Calculated band gaps of crystals that contain sodium

The band gaps given here for 12 crystals that contain sodium were obtained by calculation, with LDA as the method and Quantum ESPRESSO as the code. A prior relaxation with PBE provided the crystal structures on which these calculations are based. The mean atomic mass listed here is derived from the formula, not computed by the workflow.

```
crystal       structure  band gap (eV)  mean atomic mass (u)
Na8SeS3           Pm-3m            2.1                  29.9
Na4VSbAs4          I222            0.8                  56.4
RbNa3F4            Cmmm            5.0                  28.8
Cs2NaCrF6         Fm-3m            1.7                  45.5
KNa2S3             Amm2            0.9                  30.2
Na2Te          P6_3/mmc            0.8                  57.9
NaLaTi2O6          Amm2            2.0                  35.4
NaCd2       cubic Laves            0.0                  82.6
Na2TaSbO6           R-3            2.7                  44.5
NaTaAgSbO6           R3            1.8                  53.0
NaAuO            P4/mmm            0.0                  78.7
KNa2Se3            Amm2            0.2                  53.7
```

As a broad tendency, the crystals with a larger band gap are the ones with a lower mean atomic mass, though not in every case. The tendency does not hold for Na2TaSbO6 and KNa2S3. Here the crystal with the larger band gap is Na2TaSbO6 (2.7 eV against 0.9 eV), but the mean atomic mass of Na2TaSbO6 (44.5 u) is higher than that of KNa2S3 (30.2 u).